None of the numbers below were measured. The density of states near the Fermi level and surface energy of these 16 films with (100) faces were calculated with r2SCAN in VASP.

| crystal | crystal structure | film | DOS within 0.2 eV of the Fermi level (states/eV per atom) | surface energy (J/m²) |
|---|---|---|---|---|
| VO2(100) | Pnma | 4.6 Å | 0.284 | 0.61 |
| Cu2As(100) | P4/nmm | 9.4 Å | 0.300 | 0.87 |
| NbO2(100) | C2/m | 12.2 Å | 0.404 | 1.52 |
| TiTaSi2Ge2(100) | C2 | 6.4 Å | 0.490 | 1.81 |
| NbWO4(100) | Cmmm | 14.0 Å | 0.495 | 1.52 |
| CoNiSi2(100) | P2_1 | 4.4 Å | 0.509 | 1.44 |
| TiTaSi4(100) | C2/m | 13.6 Å | 0.551 | 1.60 |
| NiAg2Sn(100) | P4/nmm | 4.2 Å | 0.553 | 0.99 |
| TaNb4Ru5(100) | C2/m | 13.2 Å | 0.634 | 2.49 |
| Cd3Os4Si3(100) | C2/m | 14.0 Å | 0.674 | 1.27 |
| Ni2B(100) | I4/mcm | 9.8 Å | 0.678 | 2.94 |
| Zr2WSi2(100) | P4/mbm | 10.0 Å | 0.760 | 2.65 |
| Hf2TaSi2(100) | P4/mbm | 6.8 Å | 0.763 | 2.79 |
| CuPt(100) | C2/m | 14.6 Å | 0.779 | 2.01 |
| Zr5HfAgAu2(100) | Fmm2 | 4.6 Å | 1.360 | 1.77 |
| PtRu(100) | Pmn2_1 | 6.8 Å | 1.385 | 2.62 |

Here density of states near the Fermi level and surface energy go hand in hand. Where the density of states near the Fermi level is higher, the surface energy is usually higher too. Compare Cd3Os4Si3(100) with TiTaSi2Ge2(100). Cd3Os4Si3(100) has a higher density of states near the Fermi level, 0.674 states/eV per atom against 0.490 states/eV per atom, and still its surface energy, at 1.27 J/m², is lower than that of TiTaSi2Ge2(100), at 1.81 J/m².